We calculate the volume per atom and minimum direct gap of 13 crystals that contain potassium with r2SCAN+D3(BJ), using GPAW 26.7.0, and collect the values in the table below.

| crystal | volume per atom (Å³) | minimum direct gap (eV) |
|---|---|---|
| KMgBiH6 (P3m1) | 15.3 | 3.26 |
| K2SiF6 (Fm-3m) | 14.0 | 8.77 |
| K3Bi (Fm-3m) | 38.2 | 0.89 |
| KNaTe (P4/nmm) | 33.9 | 2.71 |
| K2NaAsCl6 (Fm-3m) | 26.6 | 3.57 |
| K2CdH2Br2 (P4/mmm) | 24.8 | 3.33 |
| K2SnI4BrCl (I4mm) | 37.6 | 0.74 |
| KGeI3 (cubic perovskite) | 40.4 | 0.42 |
| KCl (rock salt) | 29.9 | 5.98 |
| K2CdCl2F2 (P4/mmm) | 25.0 | 4.82 |
| K2Ag2TeSe (P4mm) | 27.3 | 1.11 |
| CsKS (P4/nmm) | 35.1 | 2.98 |
| KMgF3 (cubic perovskite) | 12.5 | 8.72 |

A larger volume per atom tends to go with a smaller minimum direct gap in this table. The tendency does not hold between KCl and KMgBiH6: the volume per atom is 29.9 Å³ for KCl and 15.3 Å³ for KMgBiH6, but the minimum direct gap is 5.98 eV for KCl and 3.26 eV for KMgBiH6, so KCl has the larger minimum direct gap. For the 3 crystals that contain fluorine, the mean minimum direct gap comes to 7.44 eV. The remaining crystals average 2.50 eV. The largest minimum direct gap belongs to K2SiF6 (8.77 eV), the smallest to KGeI3 (0.42 eV). Whether each of these crystals can actually be made lies outside what such calculations show, and some exist only on paper.